Each of the 7 crystals of space group R3m in the table has its mean nearest-neighbour distance, bulk modulus and Young's modulus listed, as calculated with LDA in SIESTA.

| crystal | mean nearest-neighbour distance (Å) | bulk modulus (GPa) | Young's modulus (GPa) |
|---|---|---|---|
| KNbO3 | 2.088 | 179.61 | 182 |
| CdSiN2 | 1.823 | 159.92 | 163 |
| Al2AsP | 2.385 | 79.77 | 111 |
| WTe2 | 2.716 | 52.68 | 89 |
| BiSbS3 | 2.746 | 50.97 | 80 |
| BiSbTe3 | 3.057 | 46.58 | 70 |
| InAlSb2 | 2.685 | 52.11 | 68 |

Crystals with a higher bulk modulus mostly have a smaller mean nearest-neighbour distance. The tendency does not hold for KNbO3 and CdSiN2. The bulk modulus of KNbO3 is higher, at 179.61 GPa against 159.92 GPa, but its mean nearest-neighbour distance is larger: 2.088 Å against 1.823 Å. The largest mean nearest-neighbour distance in the table belongs to BiSbTe3, at 3.057 Å. At the other end is CdSiN2, with 1.823 Å.